Nitrogen vacancies: density of states near the Fermi level and defect formation energy

This table gives the density of states near the Fermi level and defect formation energy of 14 nitrogen vacancies as calculated with PBEsol in VASP.

```
crystal,crystal structure,defect,DOS within 0.4 eV of the Fermi level (states/eV per atom),defect formation energy (eV)
AlIn2As2N,Imm2,"N vacancy, cell of 29 atoms",0.187,0.405
In6PN5,P3m1,"N vacancy (site 3 of 5), cell of 35 atoms",0.130,1.029
Ti7NbN8,C2/m,"N vacancy (site 4 of 4), cell of 31 atoms",0.420,2.459
Ti2CN,P-3m1,"N vacancy (site 2 of 2), cell of 47 atoms",0.296,2.951
ZrTi2N3,I4/mmm,"N vacancy (next to 2 Ti and 4 Zr), cell of 29 atoms",0.415,3.159
TiMo3CN3,P3m1,"N vacancy (site 2 of 3), cell of 31 atoms",0.386,3.229
ZrHfTiN3,Imm2,"N vacancy (site 3 of 3), cell of 29 atoms",0.402,3.313
HfNb3N4,P-6m2,"N vacancy (next to 6 Nb), cell of 31 atoms",0.351,3.317
HfTi2N3,I4/mmm,"N vacancy (next to 4 Hf and 2 Ti), cell of 29 atoms",0.393,3.436
Hf4CN2,Cmme,"N vacancy (site 2 of 2), cell of 27 atoms",0.464,3.490
ZrHf5N6,P2/m,"N vacancy (site 4 of 4), cell of 23 atoms",0.304,3.521
TaNb3N4,Cm,"N vacancy (next to 4 Nb and 2 Ta), cell of 23 atoms",0.272,4.835
Sc3AlN,Pm-3m,"N vacancy, cell of 39 atoms",0.527,5.059
Ta5NbN6,Pmm2,"N vacancy (site 3 of 4), cell of 23 atoms",0.256,5.059
```

With a defect formation energy of 3.490 eV for the N vacancy in Hf4CN2 and 3.521 eV for the N vacancy in ZrHf5N6, the two crystals are almost alike in this respect, yet their density of states near the Fermi level differs markedly, 0.464 states/eV per atom compared with 0.304 states/eV per atom. Sorting by defect formation energy does not put the density of states near the Fermi level values into any recognisable order.

Each defect is taken as neutral, and any atom added or removed is exchanged with the pure element.